The table brings together 19 crystals that contain iron and their density, volume per atom and formation energy, every figure the result of a calculation with MACE-MPA-0, run in MACE.

```
crystal         structure  density (g/cm³)  volume per atom (Å³)  formation energy (eV/atom)
FeCoPt2              Cmmm             15.2                  13.8                       −0.16
Fe2Pt                 R32             12.5                  13.6                       −0.08
Mn3Fe5Pt2            R-3m             10.8                  12.8                        0.03
Fe2Ni4PdPt             Pm             10.8                  12.5                       −0.10
ScTaFe               Fmmm              9.4                  16.6                       −0.07
Fe7Co5NiPt           Amm2              9.2                  12.1                       −0.03
NbFeSb       half-Heusler              8.8                  17.1                       −0.34
MnFePd               I4mm              8.7                  13.8                        0.01
MnFe2Ni9            P-3m1              8.6                  11.2                       −0.10
Mn2FeCo2Ni7            Pm              8.5                  11.3                       −0.07
Fe2Ni3               Immm              8.4                  11.3                       −0.05
MnFeNi2              C2/m              8.3                  11.4                        0.03
Mn3Fe5              Im-3m              8.2                  11.2                        0.05
Fe3Ge          Cu3Au type              8.2                  12.2                       −0.08
Mn2Fe3Co3            Pmma              8.2                  11.5                        0.05
ZnFe6Sn              P2/m              8.0                  13.5                        0.20
FeB              I4_1/amd              7.1                   7.8                       −0.38
Li4Fe4BiAs3          P4mm              6.1                  15.5                       −0.32
Al2Fe              I4/mmm              4.9                  12.4                       −0.35
```

Knowing the volume per atom of a crystal in this table tells one little about its formation energy. For formation energy, ZnFe6Sn sits at the upper end of the table with 0.20 eV/atom and FeB at the lower end with −0.38 eV/atom. Whether all of these crystals can be made is a question that calculations of this sort leave open. Some have never existed outside a computer.